For 14 crystals that contain titanium, the mean nearest-neighbour distance and formation energy were calculated with r2SCAN+D3(BJ)-ATM in the unnamed plane-wave code and collected in the table below. The mean atomic mass in the table was not a result of the calculations but followed from the formula.

```
crystal               mean nearest-neighbour distance (Å)  mean atomic mass (u)  formation energy (eV/atom)
TiNbSi3Ge (C222)                                    2.555                  49.6                      -0.511
ZrTi2NbSi6Ge2 (C222)                                2.579                  49.5                      -0.510
ZrTiSi3Ge (C222)                                    2.610                  49.3                      -0.503
Zr4TiO10 (Immm)                                     2.147                  38.2                      -3.576
Ti3NbN4 (P4/mmm)                                    2.104                  36.6                      -1.785
TiNb2SnS8 (P3m1)                                    2.483                  50.7                      -1.142
CaTiO3 (R-3)                                        1.957                  27.2                      -3.438
TiSnSe2S2 (Pm)                                      2.514                  64.8                      -0.908
ZrTiC2 (P4/mmm)                                     2.258                  40.8                      -0.966
ZrHfTi2O8 (Cm)                                      1.905                  41.1                      -3.525
HfTiV2O8 (Imm2)                                     1.876                  38.0                      -3.048
Ti4C3O (R-3m)                                       2.108                  30.4                      -1.543
HfTiO4 (I4_1md)                                     1.967                  48.4                      -3.539
TiSn2Se3S3 (P3m1)                                   2.572                  68.7                      -0.791
```

Of all entries, ZrTiSi3Ge had the highest formation energy, at -0.503 eV/atom, and Zr4TiO10 the lowest, at -3.576 eV/atom. Where the mean nearest-neighbour distance was larger, the formation energy was mostly higher too. Zr4TiO10 and HfTiV2O8 did not fit this. The mean nearest-neighbour distance of Zr4TiO10 was larger (2.147 Å against 1.876 Å), but its formation energy, -3.576 eV/atom, was lower than the -3.048 eV/atom of HfTiV2O8. The 6 crystals that contain oxygen averaged -3.111 eV/atom in formation energy, while all other crystals averaged -0.889 eV/atom. Some of the crystals listed here exist only on paper. The calculations did not establish whether each of them can be made.